# Ionisation energy and electron affinity for a set of films that contain nitrogen

The ionisation energy and electron affinity of 9 films that contain nitrogen were calculated with PBE in SIESTA, and the results are collected in the following table. All values refer to crystal structures that had been relaxed with PBEsol in an earlier step.

| crystal | crystal structure | film | ionisation energy (eV) | electron affinity (eV) |
|---|---|---|---|---|
| Mg2SiSnN4(100) | I-4 | 11.8 Å | 4.981 | 4.77 |
| InN(10-10) | wurtzite | 15.3 Å | 4.988 | 4.74 |
| InAlN2(11-20) | P3m1 | 6.6 Å | 5.325 | 4.05 |
| YAl2InN4(11-20) | R3m | 6.3 Å | 4.076 | 3.53 |
| YAlInN3(11-20) | P3m1 | 4.8 Å | 3.526 | 3.42 |
| GaInSbN(11-20) | R3m | 3.9 Å | 4.907 | 3.34 |
| ScN(001) | rock salt | 9.0 Å | 3.197 | 3.18 |
| NbN(110) | I4_1md | 6.1 Å | 2.519 | 2.41 |
| Sc2AlGaN4(11-20) | P3m1 | 6.6 Å | 4.312 | 1.96 |

Ionisation energy and electron affinity are positively correlated in this set: crystals whose ionisation energy is higher mostly have a larger electron affinity. The trend does not hold for InAlN2(11-20) and Mg2SiSnN4(100). Although the ionisation energy of InAlN2(11-20), 5.325 eV, is higher than that of Mg2SiSnN4(100), 4.981 eV, the electron affinity of InAlN2(11-20) (4.05 eV) is smaller than that of Mg2SiSnN4(100) (4.77 eV). The comparison of GaInSbN(11-20) with YAl2InN4(11-20) also departs from the trend. Although the ionisation energy of GaInSbN(11-20) is higher (4.907 eV compared with 4.076 eV), its electron affinity of 3.34 eV is smaller than the 3.53 eV found for YAl2InN4(11-20).